For 18 crystals that contain silicon, the densities of states near the Fermi level given here were calculated with MS2, using VASP. Before these calculations, the structures were relaxed with PBE. The mean atomic mass is not a result of the calculations but follows directly from the formula.

```
crystal     structure  mean atomic mass (u)  DOS within 0.2 eV of the Fermi level (states/eV per atom)
LaAu2Si2       I4/mmm                 117.8                                                      0.265
SiSnPbC          P3m1                  91.5                                                      0.303
PdPtSi2        Pmc2_1                  89.4                                                      0.246
Si2Pb            C2/m                  87.8                                                      0.043
HfSiSnC          P3m1                  84.3                                                      0.564
ZrTiPt2Si4         Pm                  80.2                                                      0.337
CoNiPt2Si4         Pm                  77.5                                                      0.293
Ru2SiGe        P2_1/m                  75.7                                                      0.665
CoRuSiGe         P4mm                  65.2                                                      0.503
SnGeSiC          P3m1                  57.9                                                      0.042
TiTaSi4          Amm2                  56.9                                                      0.430
Ni2SiGe        P2_1/m                  54.5                                                      0.272
CoNiPtSi6        I4mm                  53.5                                                      0.147
Ti2NbVSi4        Pmm2                  44.0                                                      0.567
NiSi             Pnma                  43.4                                                      0.245
Si2Ge3C3         Amm2                  38.8                                                      0.245
CoNiSi4        P4/mmm                  38.3                                                      0.181
TiVSi4           Amm2                  35.2                                                      0.457
```

The mean atomic mass does not follow the density of states near the Fermi level in any clear way here.